# Table of density of states near the Fermi level and maximum atomic spin moment for films with (10-10) faces

For 9 films with (10-10) faces, the density of states near the Fermi level and maximum atomic spin moment were calculated with LDA using SIESTA 5.4.2, and the results are collected in the table below. These calculations start from structures that had already been relaxed with PBEsol.

| crystal | crystal structure | film | DOS within 0.2 eV of the Fermi level (states/eV per atom) | max. spin moment of an atom (μB) |
|---|---|---|---|---|
| Fe3Se2S(10-10) | – | 10 Å, S at the surface | 1.27 | 2.4 |
| FeNi(10-10) | R-3m | 5.7 Å | 1.16 | 3.0 |
| CrTe(10-10) | NiAs type | 3.5 Å | 0.36 | 4.1 |
| Cr3NiSb4(10-10) | P-3m1 | 10.3 Å | 0.65 | 3.1 |
| MnPdTe2(10-10) | P-3m1 | 7.1 Å | 0.60 | 3.7 |
| NbFe2(10-10) | P6_3/mmc | 4.1 Å | 1.52 | 2.2 |
| NiPd(10-10) | R-3m | 6.1 Å | 1.70 | 0.9 |
| FeSe(10-10) | – | 10 Å, Se at the surface | 1.21 | 2.3 |
| Ba2TiMnSe6(10-10) | P-3m1 | 18.0 Å | 0.33 | 2.7 |

At 1.70 states/eV per atom, the density of states near the Fermi level of NiPd(10-10) is the highest in the set. At the other end, Ba2TiMnSe6(10-10) has a density of states near the Fermi level of 0.33 states/eV per atom. There is a broad tendency for a larger maximum atomic spin moment to go with a lower density of states near the Fermi level. Compare Cr3NiSb4(10-10) with Ba2TiMnSe6(10-10): the former has the larger maximum atomic spin moment, at 3.1 μB against 2.7 μB, but its density of states near the Fermi level of 0.65 states/eV per atom is higher than the 0.33 states/eV per atom of Ba2TiMnSe6(10-10).